## Calculation record: band gap, density and mean nearest-neighbour distance of crystals that contain silver

Listed below are 13 crystals that contain silver with their band gap, density and mean nearest-neighbour distance, calculated in VASP at the OFR2 level.

| crystal | band gap (eV) | density (g/cm³) | mean nearest-neighbour distance (Å) |
|---|---|---|---|
| AlAgS2 (P3m1) | 1.98 | 4.6 | 2.40 |
| AlCd2AgSe4 (I-42m) | 0.98 | 5.4 | 2.48 |
| GaCd2AgSe4 (I-42m) | 0.59 | 5.7 | 2.49 |
| MnAg2Sn (Heusler) | 0.00 | 9.0 | 2.85 |
| Ag5Pt3 (R-3m) | 0.00 | 14.6 | 2.80 |
| TlCd2AgSe4 (I-42m) | 0.00 | 6.2 | 2.63 |
| AlAgS2 (I-42d) | 2.07 | 4.0 | 2.32 |
| CuAgHgSnTe4 (C2) | 0.00 | 6.7 | 2.64 |
| In3AgAs2Te2 (P-4m2) | 0.00 | 5.8 | 2.68 |
| InAg2Au (P4/mmm) | 0.00 | 12.2 | 2.89 |
| AlGaAg2S4 (I-4) | 1.61 | 4.4 | 2.33 |
| Ag2HgSnTe4 (Fmm2) | 0.00 | 6.6 | 2.76 |
| AlAgSe2 (P6_3/mmc) | 1.11 | 5.3 | 2.47 |

Ordering the crystals by mean nearest-neighbour distance shows that the density is generally higher where the mean nearest-neighbour distance is larger. Compared with Ag5Pt3, MnAg2Sn has a larger mean nearest-neighbour distance (2.85 Å against 2.80 Å) but a density that is lower (9.0 g/cm³ against 14.6 g/cm³). This pair runs against the tendency. Averaged over the 5 crystals that contain aluminium, the density is 4.7 g/cm³. For the remaining crystals it is 8.3 g/cm³. Ag5Pt3 shows the highest density in the table, 14.6 g/cm³. The lowest density, 4.0 g/cm³, belongs to AlAgS2 (I-42d).